**Calculated change in volume per atom and distance to the site's neighbours of point defects in crystals that contain scandium**

This report covers 18 point defects in crystals that contain scandium. Their change in volume per atom and distance to the site's neighbours were obtained from MACE-MPA-0 calculations carried out in MACE and are given in the following table.

```
crystal	crystal structure	defect	change in volume (%)	mean distance to neighbours (Å)
Sc2Ga5InN8	P-42m	Pb-doped, cell of 32 atoms	1.909	2.2162
Sc2AlInO6	R3	Mg-doped, cell of 40 atoms	-0.233	2.1619
ScAlO3	R3c	25% Pb	11.506	2.3258
ScRuP	P-62m	11.1% Hf	-0.052	2.8028
YSc7N8	R-3m	12.5% O	-0.616	2.3777
Y3ScO6	R3	Ba-doped, cell of 30 atoms	2.933	2.7053
ScAsO4	I4_1/amd	16.7% Si	-0.706	1.6559
ScTaN2	P6_3/mmc	P-doped, cell of 32 atoms	2.690	2.3632
ScTaB4	Pmmm	6.25% P	3.074	1.9220
ScFeO3	R32	Hf-doped, cell of 40 atoms	0.818	2.1013
Y2Sc5InN8	C222	Cd-doped, cell of 32 atoms	1.323	2.4457
Sc5Ta5Ge6	Pm	8.33% Bi	1.868	2.9870
Sc2AlN3	P2/m	Ti-doped, cell of 24 atoms	-1.987	2.1235
YSc2InN4	I-4m2	Pb-doped, cell of 32 atoms	2.334	2.4393
YSc3InN5	R3m	S-doped, cell of 40 atoms	2.353	2.4565
ScZrNi3Ru3	P-4m2	16.7% Fe	-1.157	2.7229
RbScCdN2	P-4m2	Cs-doped, cell of 30 atoms	1.006	3.2472
ScTaO4	P2/c	25% Ir	-0.241	1.9923
```

The values of distance to the site's neighbours are bounded by those of Cs-doped RbScCdN2 and ScAsO4 with 16.7% Si, at 3.2472 Å and 1.6559 Å respectively. A comparison of change in volume per atom and distance to the site's neighbours across the table reveals no clear trend. The 6 crystals that contain oxygen have a mean distance to the site's neighbours of 2.1571 Å, compared with 2.5087 Å for the others.